Calculations with PBEsol in the unnamed plane-wave code give the elastic constant C13 and elastic constant C12 of the 8 crystals that contain tantalum collected in the table. The column for mean atomic mass is included for comparison. It is fixed by the formula rather than obtained from the calculations.

| crystal | structure | C13 (GPa) | C12 (GPa) | mean atomic mass (u) |
|---|---|---|---|---|
| Sr3TaGa3Si2O14 | P321 | 73 | 66.0 | 41 |
| TaAlC2 | R-3m | 134 | 133.9 | 58 |
| Ta2Nb2C3 | R3m | 166 | 165.2 | 83 |
| Ti2TaNbRu4 | P4/mmm | 211 | 177.4 | 97 |
| TaMo2N3 | R32 | 227 | 193.9 | 69 |
| TaNb4C2N3 | P-6m2 | 132 | 205.1 | 62 |
| TaVN2 | P-6 | 161 | 233.2 | 65 |
| Ta2CuIr | I4/mmm | 200 | 237.9 | 154 |

No crystal in the table exceeds TaMo2N3 in elastic constant C13, which reaches 227 GPa there, and none falls below Sr3TaGa3Si2O14, at 73 GPa. As a rule, though not always, the crystals whose mean atomic mass is higher are also those whose elastic constant C13 is higher. Not every pair fits, however. For Ta2CuIr and TaMo2N3 the mean atomic mass is 154 u and 69 u, and the elastic constant C13 is 200 GPa and 227 GPa, so the higher mean atomic mass here goes with the lower elastic constant C13.